# Results for point defects in crystals that contain mercury: change in volume per atom and distance to the site's neighbours

Calculations with LDA in VASP were made for 13 point defects in crystals that contain mercury, and the change in volume per atom and distance to the site's neighbours obtained from them are listed below.

| crystal | crystal structure | defect | change in volume (%) | mean distance to neighbours (Å) |
|---|---|---|---|---|
| Hg4TeSe2S | Amm2 | 25% Cu | -9.311 | 2.41 |
| Cd3HgTe2Se2 | Pmm2 | 25% As, −1% biaxial strain in the (001) plane | -1.995 | 2.56 |
| HgCdTe2 | P3m1 | Ga-doped, cell of 36 atoms | -0.309 | 2.67 |
| CdHgS2 | Cm | 8.33% Cl | 2.309 | 2.75 |
| ZnHg2Te3 | Imm2 | Cd-doped, cell of 30 atoms | 1.340 | 2.78 |
| Hg8Te2Se3S3 | P3m1 | Br-doped, cell of 48 atoms | 1.008 | 2.94 |
| Hg2TeS | R3m | Au-doped, cell of 28 atoms | -1.875 | 2.53 |
| HgZnTe2 | R3m | Sb-doped, cell of 28 atoms | 2.997 | 2.96 |
| ZnHg3Te4 | P-4m2 | 16.7% Cu | -4.844 | 2.51 |
| HgPbTeS | R3m | Li-doped, cell of 32 atoms | -0.042 | 2.67 |
| MgHgS2 | R3m | Li-doped, cell of 28 atoms | -1.313 | 2.38 |
| Ti3Hg | Cu3Au type | Cd-doped, cell of 32 atoms | 0.048 | 2.85 |
| Cd3HgTe3Se | R3m | Cl-doped, cell of 32 atoms | 1.455 | 2.90 |

The distance to the site's neighbours and the change in volume per atom went largely together: a larger distance to the site's neighbours usually came with a larger change in volume per atom. An exception was found in Br-doped Hg8Te2Se3S3 and CdHgS2 with 8.33% Cl. Although the distance to the site's neighbours was larger for Br-doped Hg8Te2Se3S3 (2.94 Å) than for CdHgS2 with 8.33% Cl (2.75 Å), the change in volume per atom of Br-doped Hg8Te2Se3S3 was smaller: 1.008 % against 2.309 %.

The tendency was likewise broken by Cd3HgTe2Se2 with 25% As when set beside Li-doped MgHgS2. Its distance to the site's neighbours was larger, 2.56 Å as opposed to 2.38 Å for Li-doped MgHgS2, while its change in volume per atom was smaller, -1.995 % as opposed to -1.313 %. The change in volume per atom ranged from -9.311 % for Hg4TeSe2S with 25% Cu to 2.997 % for Sb-doped HgZnTe2.